The following table holds 7 crystals of space group P2_1/m that contain oxygen. For each of them the band gap and formation energy were calculated with PBEsol, and the program used was the unnamed code.

| crystal | band gap (eV) | formation energy (eV/atom) |
|---|---|---|
| VWO4 | 0.0 | −2.118 |
| Mg2CdO3 | 1.9 | −2.148 |
| CdBiBrO2 | 2.5 | −1.195 |
| SrTiO3 | 4.0 | −3.184 |
| Sc2Si2O7 | 4.6 | −3.182 |
| La2Si2O7 | 4.9 | −3.262 |
| Y2Si2O7 | 5.2 | −3.297 |

The band gap is largest for Y2Si2O7, at 5.2 eV, and smallest for VWO4, at 0.0 eV. On the whole, the band gap is smaller where the formation energy is higher, although this is a tendency and not a strict rule. One exception: CdBiBrO2 has a higher formation energy than VWO4 (−1.195 eV/atom against −2.118 eV/atom), while its band gap is larger (2.5 eV against 0.0 eV). Consider the series Sc2Si2O7 4.6 eV, Y2Si2O7 5.2 eV, La2Si2O7 4.9 eV. One element moves down its group, yet the band gap does not change in a single direction.